### Computed volume per atom, Young's modulus and bulk modulus of selected crystals that contain molybdenum

This table reports calculated volume per atom, Young's modulus and bulk modulus for 7 crystals that contain molybdenum. The calculations used r2SCAN in the unnamed plane-wave code.

```
crystal,volume per atom (Å³),Young's modulus (GPa),bulk modulus (GPa)
HfMoSi (P3m1),17.7,116,151
NbMoSi (P3m1),16.6,134,175
TiMo3 (Cmmm),15.7,254,225
NbNiWMo (F-43m),15.1,161,241
VMoSi4 (Cmme),13.0,381,202
ThMoB4 (Cmmm),11.4,450,225
TaMoN2 (Pmm2),10.4,503,359
```

Crystals with a higher Young's modulus tend to have a smaller volume per atom. Comparing TiMo3 with NbNiWMo gives a counterexample. The Young's modulus of TiMo3 (254 GPa) exceeds that of NbNiWMo (161 GPa), while the volume per atom of TiMo3 (15.7 Å³) is larger than that of NbNiWMo (15.1 Å³). Separating the 3 crystals that contain silicon from the others gives mean volume per atom values of 15.8 Å³ and 13.2 Å³, respectively.